Calculated band gap and lattice parameter c for crystals of space group I4/m that contain oxygen

The table below lists the band gap and lattice parameter c of 10 crystals of space group I4/m that contain oxygen, all calculated with PBEsol in ABINIT 10.8.3.

| crystal | band gap (eV) | c (Å) |
|---|---|---|
| Ca2TaGaO6 | 4.420 | 7.8179 |
| Sr2ZrPbO6 | 2.285 | 8.4278 |
| Ca2TiSnO6 | 3.181 | 7.9287 |
| Sr2HfSnO6 | 4.127 | 8.2199 |
| Sr2ZrTiO6 | 2.731 | 8.0723 |
| Sr2TiSnO6 | 3.069 | 8.0260 |
| Sr2HfTiO6 | 2.774 | 8.0331 |
| Ca2ZnMoO6 | 2.182 | 7.8308 |
| Sr2LiReO6 | 2.063 | 7.9411 |
| Sr2ZrSnO6 | 4.057 | 8.2543 |

Comparing the lattice parameter c with the band gap does not show a clear pattern for these crystals. The lattice parameter c is almost the same for Ca2TaGaO6 (7.8179 Å) and Ca2ZnMoO6 (7.8308 Å), while the band gap differs clearly: 4.420 eV against 2.182 eV. For the 4 crystals in the table that contain tin, the mean band gap comes to 3.609 eV. For all the others it is 2.743 eV.